For 14 films that contain oxygen, the ionisation energy and surface energy were calculated with WC in SIESTA 5.4.2. The values are given below.

| crystal | crystal structure | film | ionisation energy (eV) | surface energy (J/m²) |
|---|---|---|---|---|
| BaSrO2(110) | P4/mmm | 8.2 Å | 2.471 | 0.528 |
| K2HBrO(100) | P2_1/m | 19.0 Å | 4.267 | 0.214 |
| Y2Si3N4O3(100) | P-42_1m | 11.5 Å | 4.479 | 2.696 |
| Rh2O3(0001) | R-3c | 9.4 Å | 4.876 | 1.615 |
| In2O3(0001) | R-3c | 4.9 Å | 5.805 | 1.308 |
| SnO2(001) | rutile | 4.8 Å | 6.151 | 2.128 |
| PbCO3(010) | Pnma | 5.2 Å | 6.419 | 0.514 |
| LaNbO4(001) | I4_1/a | 5.7 Å | 6.622 | 0.736 |
| WPbO4(001) | I4_1/a | 8.9 Å | 6.896 | 0.358 |
| LaVO4(100) | I4_1/amd | 7.5 Å | 6.930 | 0.479 |
| SnSiO4(010) | Cmmm | 9.7 Å | 7.072 | 1.369 |
| YVO4(110) | I4_1/amd | 7.5 Å | 7.273 | 0.874 |
| GeSnO4(100) | Cmmm | 9.7 Å | 7.662 | 1.241 |
| NbBO4(110) | I4_1/amd | 6.5 Å | 7.722 | 1.580 |

No tendency linking the surface energy to the ionisation energy can be made out from these values. The ionisation energy of NbBO4(110), 7.722 eV, is the highest ionisation energy in the table. At the other end stands BaSrO2(110) with 2.471 eV.